## Crystals that contain oxygen: effective electron mass, minimum direct gap and effective hole mass

PBEsol calculations in CP2K give the effective electron mass, minimum direct gap and effective hole mass of the 12 crystals that contain oxygen listed here. The mean atomic mass follows directly from each formula.

```
crystal            electron mass (mₑ)  minimum direct gap (eV)  hole mass (mₑ)  mean atomic mass (u)
AlGaO3 (R3c)                     0.32                     3.70             1.5                 28.94
Ba2VInO6 (Fm-3m)                 2.03                     1.77             1.2                 53.64
HfSiO4 (P-3m1)                   0.93                     4.22             1.3                 45.10
HfSnPb2O6 (Pmm2)                 0.42                     2.17             0.6                 80.76
Ba2SrZr3O9 (Pmm2)                0.55                     3.43             1.3                 52.00
GeSnO3 (Amm2)                    0.40                     2.15             1.6                 47.87
HfGe3O8 (P2/m)                   0.24                     1.17             1.5                 43.70
LaScO3 (P3m1)                    0.95                     3.71             1.8                 46.37
VAg3O4 (C2/c)                    1.29                     1.01             1.1                 54.82
MgZn2O3 (R3)                     0.20                     1.27             0.7                 33.84
HfGeO4 (P-42_1m)                 0.41                     2.22             1.8                 52.52
Na3SbO4 (I-43m)                  0.38                     2.37             2.1                 31.84
```

The largest effective electron mass in the table belongs to Ba2VInO6, 2.03 mₑ, the smallest to MgZn2O3, 0.20 mₑ. Mean atomic mass and effective electron mass tend to rise together, with a higher mean atomic mass mostly paired with a larger effective electron mass. One exception is HfSnPb2O6. Its mean atomic mass is higher than that of LaScO3, 80.76 u against 46.37 u, but its effective electron mass is smaller, 0.42 mₑ against 0.95 mₑ.